# Band gap, effective hole mass, mean nearest-neighbour distance and effective electron mass for a set of crystals that contain silicon

For 13 crystals that contain silicon, the band gap, effective hole mass, mean nearest-neighbour distance and effective electron mass below were calculated with r2SCAN in VASP.

| crystal | band gap (eV) | hole mass (mₑ) | mean nearest-neighbour distance (Å) | electron mass (mₑ) |
|---|---|---|---|---|
| In2CdSiAs4 (I-42m) | 0.6 | 0.1 | 2.47 | 0.04 |
| Cd2Si2SbAs3 (C2) | 0.7 | 0.1 | 2.46 | 0.07 |
| Si5Sn (P2_1/m) | 0.4 | 0.2 | 2.38 | 0.27 |
| Zn2Si2SbAsP2 (P1) | 1.1 | 0.2 | 2.34 | 0.26 |
| Ag2HgSiTe2SeO (Cm) | 0.6 | 0.4 | 2.24 | 0.15 |
| Cs2SiCl2F4 (I4/mmm) | 6.2 | 2.2 | 2.18 | 0.51 |
| Zr2HfSiO8 (Pm) | 3.3 | 2.1 | 1.95 | 0.77 |
| K2La2Si3O10 (I4/mmm) | 3.3 | 1.3 | 1.94 | 0.47 |
| Ti2Si3C5 (P3m1) | 1.5 | 1.6 | 1.92 | 0.69 |
| Na3SiH7 (P4/mbm) | 3.0 | 2.8 | 1.88 | 0.51 |
| Hf2SiGeO8 (C2/m) | 2.3 | 1.7 | 1.87 | 0.43 |
| HfSiO4 (P2_1/c) | 3.7 | 2.0 | 1.82 | 1.37 |
| SiSn3O8 (P3m1) | 2.6 | 3.0 | 1.78 | 0.40 |

Where the band gap is larger, the effective electron mass tends to be larger as well. The tendency does not hold for Cd2Si2SbAs3 against Si5Sn. With a band gap of 0.7 eV against 0.4 eV, Cd2Si2SbAs3 still has an effective electron mass of 0.07 mₑ, which is smaller than the 0.27 mₑ of Si5Sn. Cs2SiCl2F4 has the largest band gap in the table, 6.2 eV. Si5Sn has the smallest band gap, 0.4 eV.